This page collects 15 crystals that contain tellurium together with their mean nearest-neighbour distance, minimum direct gap and density, which we calculated with r2SCAN+D3(BJ) using VASP. Note on the columns: the mean atomic mass follows from the formula alone and does not depend on the calculations.

```
crystal           mean atomic mass (u)  mean nearest-neighbour distance (Å)  minimum direct gap (eV)  density (g/cm³)
AlTe (C2/m)                      77.29                                2.603                      2.0              4.1
MgCdTe2 (R3m)                    97.98                                2.791                      1.9              4.8
W4TeSe7 (Pm)                    117.98                                2.546                      1.3              9.2
Al8Te3Se3S2 (Pm)                 56.23                                2.460                      1.3              3.5
MoTe4Br (P-1)                   114.38                                2.757                      1.0              6.2
CdPbTe2 (R3m)                   143.70                                2.881                      1.0              6.2
AlAuTe2 (I-42d)                 119.79                                2.652                      0.8              6.8
Ga2In4TeSe5 (Cm)                 93.43                                2.583                      0.7              5.4
BiSb3Te2Se4 (Pm)                114.53                                2.818                      0.7              6.5
Sb4Te2Se3S (Cm)                 101.12                                2.841                      0.6              5.9
GaIn3Te4 (Pm)                   115.57                                2.726                      0.6              5.6
GaSb3Te2Se4 (Cm)                100.61                                2.729                      0.6              6.0
Sb4TeSe5 (Cm)                   100.95                                2.833                      0.3              6.0
Sb2Te2Se (P-1)                  115.54                                2.928                      0.3              6.2
Sb2Te2Se (C2/m)                 115.54                                2.902                      0.3              6.2
```

On the whole, the density follows the mean atomic mass: where the mean atomic mass is higher, the density tends to be higher too. GaIn3Te4 and MoTe4Br break the pattern: GaIn3Te4 has the higher mean atomic mass of the two (115.57 u versus 114.38 u), and still its density (5.6 g/cm³) is lower than that of MoTe4Br (6.2 g/cm³). GaIn3Te4 ends up less dense than MoTe4Br even though its atoms are heavier. The explanation lies in the volume per atom, 34.447 Å³ for GaIn3Te4 against 30.391 Å³ for MoTe4Br, because density is the mean atomic mass divided by that volume. A further exception is found in CdPbTe2 and BiSb3Te2Se4, where CdPbTe2 has the higher mean atomic mass of the two (143.70 u versus 114.53 u) while its density (6.2 g/cm³) is lower than that of BiSb3Te2Se4 (6.5 g/cm³). Although the atoms of CdPbTe2 are heavier, it is the less dense of the two because they take up more room, with a volume per atom of 38.261 Å³ against 29.459 Å³ for BiSb3Te2Se4. Since density is the mean atomic mass divided by the volume per atom, this explains the difference. If we separate out the 3 crystals that contain aluminium, their mean density is 4.8 g/cm³, against 6.2 g/cm³ for the remainder of the table.